For 8 crystals that contain rhodium, the density of states near the Fermi level and Fermi velocity given here were computed at the LDA level using SIESTA. The geometries were taken from an earlier relaxation performed with PBEsol. The mean atomic mass requires no calculation beyond the chemical formula of each crystal.

| crystal | structure | DOS within 0.2 eV of the Fermi level (states/eV per atom) | mean Fermi velocity (×10⁵ m/s) | mean atomic mass (u) |
|---|---|---|---|---|
| NiRhRu | I4mm | 1.3 | 3.5 | 88 |
| RhMo3 | P-6m2 | 1.0 | 4.0 | 98 |
| CuAg2Rh | P4/mmm | 0.9 | 3.6 | 96 |
| RhRu3 | P-6m2 | 0.8 | 5.4 | 102 |
| Al2RhIr | P3m1 | 0.7 | 4.6 | 87 |
| In2CuRh | P4/mmm | 0.5 | 5.7 | 99 |
| MnAlNiRh | Pmmm | 0.4 | 4.3 | 61 |
| Al2CuRh | P4/mmm | 0.3 | 7.2 | 55 |

Among the crystals listed, Al2CuRh has the highest Fermi velocity, at 7.2 ×10⁵ m/s, while NiRhRu has the lowest, at 3.5 ×10⁵ m/s. The Fermi velocities and densities of states near the Fermi level broadly run against each other: where the Fermi velocity is higher, the density of states near the Fermi level is mostly lower. RhRu3 and MnAlNiRh run counter to this tendency. RhRu3 has the higher Fermi velocity of the two, 5.4 ×10⁵ m/s against 4.3 ×10⁵ m/s, but a higher density of states near the Fermi level, 0.8 states/eV per atom against 0.4 states/eV per atom.